### Mean nearest-neighbour distance, density and formation energy in crystals of three elements

For 8 crystals of three elements, mean nearest-neighbour distance, density and formation energy were calculated with MACE-MPA-0+D3(BJ), using MACE. The table gives the results. The formula alone gives the mean atomic mass. It is not an output of the calculations.

| crystal | mean nearest-neighbour distance (Å) | density (g/cm³) | formation energy (eV/atom) | mean atomic mass (u) |
|---|---|---|---|---|
| Sc2Si2O7 (P2_1/m) | 1.701 | 3.434 | -3.3370 | 23.46 |
| ZrSi2N4 (P2_1/m) | 1.781 | 3.909 | -1.1746 | 29.06 |
| MgGeN2 (Pna2_1) | 1.922 | 4.348 | -0.7548 | 31.24 |
| Zn2SbI (P3m1) | 2.637 | 4.955 | -0.1737 | 94.86 |
| Sc3Ga5N8 (I-4m2) | 1.985 | 4.973 | -0.9627 | 37.22 |
| ZrSnO4 (I4_1/amd) | 1.989 | 5.593 | -2.4830 | 45.66 |
| In2PN (P-4m2) | 2.284 | 5.743 | 0.0032 | 68.66 |
| ScBiO3 (R3c) | 2.118 | 7.240 | -2.6123 | 60.39 |

Of all entries, Zn2SbI shows the largest mean nearest-neighbour distance (2.637 Å) and Sc2Si2O7 the smallest (1.701 Å). Every crystal holds the same rank in mean atomic mass as in mean nearest-neighbour distance.